The table lists the Debye temperature, mean nearest-neighbour distance, maximum zone-centre phonon frequency without LO shift and minimum optical phonon frequency of 6 crystals that contain antimony. All values were calculated with CHGNet 0.3.0 in the chgnet package.

```
crystal	elastic Debye temperature (K)	mean nearest-neighbour distance (Å)	max. phonon at Γ, no LO shift (cm⁻¹)	min. optical phonon at Γ (cm⁻¹)
Ba2BiSbO6 (P4/mmm)	295.3	2.30	543.9	-193.99
Fe3SbO7 (R3m)	320.6	1.91	711.8	-40.74
Hf2AgSbO6 (R3)	268.1	2.06	651.1	58.51
NbIn2SbO8 (P2)	380.0	2.00	689.5	97.56
Ca2VSbO6 (P2_1/c)	495.4	2.06	621.6	100.91
FeSbO4 (I4_1md)	465.2	2.00	665.9	106.67
```

The Debye temperature of Ca2VSbO6 is the highest in this set, at 495.4 K. At the other end, Hf2AgSbO6 has a Debye temperature of 268.1 K. The Debye temperature generally increases with the minimum optical phonon frequency. This holds for most, though not necessarily all, of the crystals. The trend does not hold for Hf2AgSbO6 and Ba2BiSbO6. Hf2AgSbO6 has a higher minimum optical phonon frequency than Ba2BiSbO6 (58.51 cm⁻¹ and -193.99 cm⁻¹). Its Debye temperature of 268.1 K is still lower than the 295.3 K of Ba2BiSbO6.

Negative values in the phonon table stand for imaginary frequencies. An imaginary frequency shows that the structure is not stable in this form. Calculations of this kind do not show whether all of these crystals can be made. Some of them exist only on paper.